# Crystals that contain nitrogen: volume per atom, Young's modulus and elastic constant C12

The table below lists the volume per atom, Young's modulus and elastic constant C12 of 11 crystals that contain nitrogen, all calculated with PBEsol in the unnamed code.

<table>
<tr><th>crystal</th><th>structure</th><th>volume per atom (Å³)</th><th>Young's modulus (GPa)</th><th>C12 (GPa)</th></tr>
<tr><td>Sr6GeSN2</td><td>P4/mmm</td><td>25.83</td><td>80</td><td>21</td></tr>
<tr><td>La3InN</td><td>Pm-3m</td><td>25.99</td><td>112</td><td>37</td></tr>
<tr><td>Li5HfAs2N</td><td>P4/mmm</td><td>14.64</td><td>120</td><td>30</td></tr>
<tr><td>Li5MoP2N</td><td>P4/mmm</td><td>12.29</td><td>141</td><td>61</td></tr>
<tr><td>YAl2InN4</td><td>P-42m</td><td>13.29</td><td>147</td><td>131</td></tr>
<tr><td>LaIn2N3</td><td>P-3m1</td><td>14.25</td><td>167</td><td>111</td></tr>
<tr><td>TaAlCN</td><td>P3m1</td><td>12.40</td><td>212</td><td>127</td></tr>
<tr><td>NbMo2N3</td><td>I4/mmm</td><td>10.27</td><td>361</td><td>303</td></tr>
<tr><td>GaN</td><td>rock salt</td><td>9.39</td><td>381</td><td>169</td></tr>
<tr><td>HfV3N4</td><td>P4/mmm</td><td>9.37</td><td>406</td><td>254</td></tr>
<tr><td>VMo3N4</td><td>P-6m2</td><td>9.52</td><td>537</td><td>186</td></tr>
</table>

VMo3N4 tops the list for Young's modulus with 537 GPa, while Sr6GeSN2 comes last with 80 GPa. As a rule, the Young's modulus falls as the volume per atom rises in this table.

Not every pair fits. With a volume per atom of 14.25 Å³, LaIn2N3 is ahead of Li5MoP2N at 12.29 Å³, but its Young's modulus of 167 GPa is higher than the 141 GPa of Li5MoP2N. The 3 crystals that contain molybdenum have a mean Young's modulus of 346 GPa, the others one of 203 GPa.